# The band gap, density, mean nearest-neighbour distance and effective electron mass of crystals that contain chlorine

Using VASP 6.6.1 with PBEsol, the band gap, density, mean nearest-neighbour distance and effective electron mass were calculated for 9 crystals that contain chlorine, and the results are gathered in the table.

| crystal | band gap (eV) | density (g/cm³) | mean nearest-neighbour distance (Å) | electron mass (mₑ) |
|---|---|---|---|---|
| CsSrCl3 (Cm) | 5.0 | 3.05 | 2.980 | 0.41 |
| K4I3Cl (Pm-3m) | 4.0 | 2.93 | 3.437 | 0.35 |
| Cs2NaScCl6 (Fm-3m) | 4.0 | 3.21 | 2.741 | 2.67 |
| BaPbC2S2N2Cl2 (Pm) | 2.8 | 4.13 | 1.952 | 0.80 |
| Ca6As2Br3Cl3 (P4mm) | 1.6 | 3.17 | 2.848 | 0.40 |
| AuCl (I4_1/amd) | 1.4 | 7.85 | 2.288 | 0.17 |
| Ag5PS4Cl2 (Amm2) | 1.4 | 5.20 | 2.319 | 0.22 |
| RbKInAgCl6 (F-43m) | 0.8 | 3.42 | 2.753 | 0.26 |
| Sc3C2Cl (P-3m1) | 0.4 | 3.68 | 2.332 | 0.31 |

The density spans from 2.93 g/cm³ for K4I3Cl up to 7.85 g/cm³ for AuCl. There is a general trend for the mean nearest-neighbour distance to be smaller where the density is higher. AuCl does not fit this tendency: its density is higher than that of BaPbC2S2N2Cl2 (7.85 g/cm³ against 4.13 g/cm³), yet its mean nearest-neighbour distance is larger (2.288 Å against 1.952 Å).